**A table of maximum zone-centre phonon frequency without LO shift, density and minimum optical phonon frequency for crystals that contain nickel**

Here we look at 9 crystals that contain nickel. For each one, MACE-MPA-0 calculations in MACE gave the maximum zone-centre phonon frequency without LO shift, density and minimum optical phonon frequency shown in the table.

| crystal | structure | max. phonon at Γ, no LO shift (cm⁻¹) | density (g/cm³) | min. optical phonon at Γ (cm⁻¹) |
|---|---|---|---|---|
| TiCo2Ni | P4/mmm | 289.46 | 7.923 | 174 |
| Li2InNi | F-43m | 385.99 | 5.159 | 141 |
| CsNaNiF6 | F-43m | 519.96 | 3.471 | -94 |
| Zr2Ni | I4/mcm | 174.47 | 7.136 | 81 |
| NiAu2Sn | Heusler | 128.02 | 13.696 | 73 |
| Co10NiCu | P3m1 | 259.92 | 8.973 | 37 |
| Co2Ni3Si10 | R-3m | 354.67 | 4.806 | 63 |
| ZnAl4Ni | I422 | 318.22 | 4.280 | 125 |
| Ni3AuSn2 | P-3m1 | 187.12 | 11.144 | 66 |

As a rule, the higher the density, the lower the maximum zone-centre phonon frequency without LO shift, though not without exceptions. ZnAl4Ni and Li2InNi break the rule: Li2InNi has a higher density (5.159 g/cm³ against 4.280 g/cm³) and still a higher maximum zone-centre phonon frequency without LO shift (385.99 cm⁻¹ against 318.22 cm⁻¹). Likewise, Co10NiCu has a higher density than Zr2Ni (8.973 g/cm³ and 7.136 g/cm³), while its maximum zone-centre phonon frequency without LO shift is higher (259.92 cm⁻¹ and 174.47 cm⁻¹). Among these crystals, CsNaNiF6 has the lowest density (3.471 g/cm³) and NiAu2Sn the highest (13.696 g/cm³). Read any negative frequency in the table as an imaginary frequency. It tells you the structure is not stable in this form.